### Table of surface energy and mean nearest-neighbour distance for films that contain iridium

Calculations with PET-MAD-S 1.6, carried out in UPET, gave the surface energy and mean nearest-neighbour distance of 10 films that contain iridium shown in the table.

```
crystal        crystal structure    film  surface energy (J/m²)  mean nearest-neighbour distance (Å)
TiIrSi2(100)              Pmn2_1   3.9 Å                  1.590                                2.443
PdIrGe(100)               P4/nmm   9.7 Å                  1.578                                2.415
IrSi(100)                   Pnma  11.1 Å                  2.635                                2.365
Al3Cu2Ir(100)               Cmmm   8.4 Å                  1.336                                2.527
VIr3(111)             Cu3Au type   6.6 Å                  2.865                                2.618
Ir3Mo(111)            Cu3Au type   6.7 Å                  2.748                                2.663
AlIr(11-20)                 R-3m   5.6 Å                  2.314                                2.507
PtIrSi2(010)              P2_1/m   7.2 Å                  1.904                                2.340
PtIrSiGe(100)             Pmn2_1   5.4 Å                  1.708                                2.385
IrTe2(10-10)           CdI2 type   6.8 Å                  0.691                                2.597
```

With 2.865 J/m², VIr3(111) showed the highest surface energy of all entries. At the other end, the surface energy of IrTe2(10-10) was 0.691 J/m². Within this table, the mean nearest-neighbour distance could not be predicted from the surface energy.